This section treats 10 crystals of space group I4/mmm. The table gives their mean nearest-neighbour distance, formation energy and density of states near the Fermi level, each computed with WC in GPAW 26.7.0.

```
crystal   mean nearest-neighbour distance (Å)  formation energy (eV/atom)  DOS within 0.2 eV of the Fermi level (states/eV per atom)
LaCu2Ge2                               2.5998                       −0.60                                                      0.282
CaCu2Ge2                               2.5717                       −0.42                                                      0.307
SrCu2Ge2                               2.6153                       −0.41                                                      0.316
Al2Cu                                  2.6138                       −0.10                                                      0.339
CaFe2As2                               2.4593                       −0.58                                                      0.520
TaAl2Pt                                2.7952                       −0.30                                                      0.578
TiTaAl2                                2.8048                       −0.33                                                      0.635
LaFe2As2                               2.4798                       −0.72                                                      0.753
LaCo2Ge2                               2.5020                       −0.63                                                      0.903
TaAl2Cu                                2.6743                       −0.01                                                      1.105
```

- Among these crystals, TaAl2Cu has the highest formation energy, −0.01 eV/atom, and LaFe2As2 the lowest, −0.72 eV/atom.
- The formation energy and the mean nearest-neighbour distance largely move together: where the formation energy is higher, the mean nearest-neighbour distance is usually larger too.
- Al2Cu and TiTaAl2 depart from the trend. With a formation energy of −0.10 eV/atom, Al2Cu exceeds TiTaAl2 (−0.33 eV/atom), yet the mean nearest-neighbour distance of Al2Cu, 2.6138 Å, is smaller than that of TiTaAl2, 2.8048 Å.
- A comparison of CaFe2As2 with LaCo2Ge2 gives one more exception. The formation energy is higher for CaFe2As2 (−0.58 eV/atom) than for LaCo2Ge2 (−0.63 eV/atom), but the mean nearest-neighbour distance is smaller for CaFe2As2 (2.4593 Å) than for LaCo2Ge2 (2.5020 Å).
- If we separate the 4 crystals that contain aluminium from the rest, their mean formation energy is −0.18 eV/atom, against −0.56 eV/atom for the remainder.